Density of states near the Fermi level, minimum optical phonon frequency and mean nearest-neighbour distance of crystals of two elements

Below are density of states near the Fermi level, minimum optical phonon frequency and mean nearest-neighbour distance of 7 crystals of two elements. All values were calculated with vdW-DF-cx using SIESTA 5.4.2.

<table>
<tr><th>crystal</th><th>structure</th><th>DOS within 0.2 eV of the Fermi level (states/eV per atom)</th><th>min. optical phonon at Γ (cm⁻¹)</th><th>mean nearest-neighbour distance (Å)</th></tr>
<tr><td>NaPb3</td><td>Cu3Au type</td><td>0.5</td><td>48.43</td><td>3.462</td></tr>
<tr><td>TlBi2</td><td>P6/mmm</td><td>0.5</td><td>23.83</td><td>3.330</td></tr>
<tr><td>LaMg3</td><td>Fm-3m</td><td>0.5</td><td>177.04</td><td>3.235</td></tr>
<tr><td>LuIn3</td><td>Cu3Au type</td><td>0.4</td><td>88.11</td><td>3.215</td></tr>
<tr><td>PdAs2</td><td>I4/mmm</td><td>0.4</td><td>51.34</td><td>2.724</td></tr>
<tr><td>RuSi2</td><td>fluorite</td><td>0.8</td><td>252.90</td><td>2.461</td></tr>
<tr><td>SnO2</td><td>fluorite</td><td>0.0</td><td>325.55</td><td>2.231</td></tr>
</table>

Crystals with a higher minimum optical phonon frequency mostly have a smaller mean nearest-neighbour distance. Compare LaMg3 with PdAs2: minimum optical phonon frequency 177.04 cm⁻¹ and 51.34 cm⁻¹, mean nearest-neighbour distance 3.235 Å and 2.724 Å. Here the higher minimum optical phonon frequency comes with the larger mean nearest-neighbour distance. The minimum optical phonon frequency is highest for SnO2 at 325.55 cm⁻¹ and lowest for TlBi2 at 23.83 cm⁻¹.